This section looks at 6 crystals of space group P-6 that contain germanium. For each of them, the density of states near the Fermi level and lattice parameter a were calculated with LDA, using SIESTA 5.4.2.

\begin{tabular}{lrr}
\hline
crystal & DOS within 0.2 eV of the Fermi level (states/eV per atom) & a (Å) \\
\hline
Co3Mo3SiGe2 & 1.28 & 5.9624 \\
Ru3Mo3SiGe2 & 1.03 & 6.1780 \\
Ir3Mo3SiGe2 & 0.90 & 6.2172 \\
Ni3Mo3SiGe2 & 0.82 & 5.9339 \\
Ru6SiGe2 & 0.81 & 6.1193 \\
Ti3Co3Si2Ge & 0.78 & 5.9849 \\
\hline
\end{tabular}

The largest lattice parameter a is found for Ir3Mo3SiGe2 and the smallest for Ni3Mo3SiGe2, with values of 6.2172 Å and 5.9339 Å. For this set of crystals, the lattice parameter a does not follow the density of states near the Fermi level in any obvious way.